# Crystals that contain oxygen: net spin moment per atom and degree of spin polarisation near the Fermi level

This table gives net spin moment per atom and degree of spin polarisation near the Fermi level for 8 crystals that contain oxygen. Calculations done in VASP at the SCAN level. Geometry came from an earlier relaxation with PBE, not with the method used here. Not computed: mean atomic mass. It is fixed by the formula.

```
crystal           structure  net moment per atom (μB)  degree of spin polarisation (%)  mean atomic mass (u)
SrCoO3     cubic perovskite                      0.55                             67.9                    39
MnFeSb2O6                R3                      0.79                             32.1                    45
MnCdO2               P4/mmm                      1.25                             87.6                    50
CoAgO2               P4/mmm                      0.78                             22.5                    50
BaYCuAgO5              P4mm                      0.09                             26.0                    53
LiNiO2                 R-3m                      0.25                            100.0                    24
Sm2TiAlO6            P4/mmm                      1.10                             98.1                    47
BaRu2PbO6              Imm2                      0.40                             98.5                    64
```

In this table, mean atomic mass does not track net spin moment per atom in any visible way. For net spin moment per atom, MnCdO2 is at the top with 1.25 μB and BaYCuAgO5 at the bottom with 0.09 μB.